Here we look at 8 films that contain fluorine. Their ionisation energy, minimum direct gap and electron affinity were calculated in GPAW 26.7.0 with PBE0@PBE, and the table below shows the results. The crystal structures used here had been relaxed beforehand with r2SCAN.

```
crystal       crystal structure    film  ionisation energy (eV)  minimum direct gap (eV)  electron affinity (eV)
ZnF2(110)                rutile  10.2 Å                   10.51                    6.420                    4.10
Cs2PtF6(110)              Fm-3m   6.3 Å                    8.46                    5.711                    2.75
BaCdAsF(100)             P4/nmm   6.6 Å                    4.27                    2.032                    2.30
BeF2(0001)               P3_121  10.4 Å                   11.94                   10.217                    1.74
SrBrF(100)               P4/nmm   4.2 Å                    8.33                    6.642                    1.69
BaClF(100)               P4/nmm   4.3 Å                    8.59                    7.581                    1.08
Cs3AlF6(110)              Fm-3m  13.0 Å                    8.58                    7.690                    0.92
KHF2(100)                I4/mcm   5.6 Å                   10.67                    9.815                    0.85
```

The ionisation energy ranges from 4.27 eV for BaCdAsF(100) up to 11.94 eV for BeF2(0001). As a rule, though not without exceptions, the crystals whose minimum direct gap is larger are also those whose ionisation energy is higher. Not every pair follows the trend. Compare Cs3AlF6(110) and ZnF2(110): the minimum direct gap is 7.690 eV for Cs3AlF6(110) and 6.420 eV for ZnF2(110), while the ionisation energy is 8.58 eV and 10.51 eV, so here the ionisation energy is lower for the crystal whose minimum direct gap is larger.